### Table of maximum zone-centre phonon frequency without LO shift and formation energy for crystals of four elements

For 9 crystals of four elements, the table shows the maximum zone-centre phonon frequency without LO shift and formation energy. These were obtained from PBEsol calculations in VASP.

```
crystal	structure	max. phonon at Γ, no LO shift (cm⁻¹)	formation energy (eV/atom)
TaGaCd2As4	Pmm2	257.4	0.03
GaIn3As2P2	Pmm2	325.4	-0.22
Zn3Be2Se2S3	R3m	557.6	-0.78
CdHgTeS	P4/mmm	166.2	-0.17
Al4SbP2N	Pmm2	630.6	-0.49
CdSnPbH2	P3m1	1388.0	0.26
HgPb2TeO6	Fm-3m	721.6	-0.91
Ca3Ag3Bi2P	P-6	242.5	-0.64
Sr2HfPbO6	P4/mmm	763.6	-2.58
```

The maximum zone-centre phonon frequency without LO shift of CdSnPbH2 is 1388.0 cm⁻¹, the highest in the table. The maximum zone-centre phonon frequency without LO shift of CdHgTeS is 166.2 cm⁻¹, the lowest. Knowing the formation energy of a crystal here says little about its maximum zone-centre phonon frequency without LO shift. The 3 crystals that contain lead have a mean maximum zone-centre phonon frequency without LO shift of 957.7 cm⁻¹. For the others, the mean is 363.3 cm⁻¹.